Calculations with PBEsol in the unnamed plane-wave code were carried out for 14 silicon-doped crystals that contain phosphorus. The table gives the resulting distance to the site's neighbours and change in volume per atom.

```
crystal       crystal structure                      defect  mean distance to neighbours (Å)  change in volume (%)
CuAg2PSe4                   I-4  Si-doped, cell of 40 atoms                             2.30                  0.02
Ga3AsP2                  Cmc2_1  Si-doped, cell of 24 atoms                             2.32                 -0.47
Ca3Zn2Cu2P4               P-3m1  Si-doped, cell of 33 atoms                             2.32                  0.92
Ga4SbAsP2                   R3m  Si-doped, cell of 32 atoms                             2.36                 -0.81
AlGaAsP                      Pm  Si-doped, cell of 48 atoms                             2.39                  0.39
AlGa4InAs2P4                 Cm  Si-doped, cell of 36 atoms                             2.39                  0.49
Al4SbP3                      Cm  Si-doped, cell of 32 atoms                             2.41                  0.55
Al2InAsP2                  P3m1  Si-doped, cell of 54 atoms                             2.45                 -0.04
AlIn4Sb2P3                  R3m  Si-doped, cell of 30 atoms                             2.47                 -1.97
Al2In2BiP3                   Pm  Si-doped, cell of 32 atoms                             2.48                 -2.13
In6SbP5                      Cm  Si-doped, cell of 36 atoms                             2.54                  0.18
TaNbP2                       Cm  Si-doped, cell of 36 atoms                             2.55                  0.33
NbP                      I4_1md  Si-doped, cell of 36 atoms                             2.56                  0.33
Th4AsP3                   Im-3m  Si-doped, cell of 32 atoms                             3.04                 -0.03
```

The largest change in volume per atom in the table belongs to Si-doped Ca3Zn2Cu2P4 (0.92 %), the smallest to Si-doped Al2In2BiP3 (-2.13 %). No clear relation between the distance to the site's neighbours and the change in volume per atom can be seen in this table. Although the distance to the site's neighbours is almost identical for Si-doped Al2InAsP2 (2.45 Å) and Si-doped AlIn4Sb2P3 (2.47 Å), the change in volume per atom is -0.04 % for the former and -1.97 % for the latter.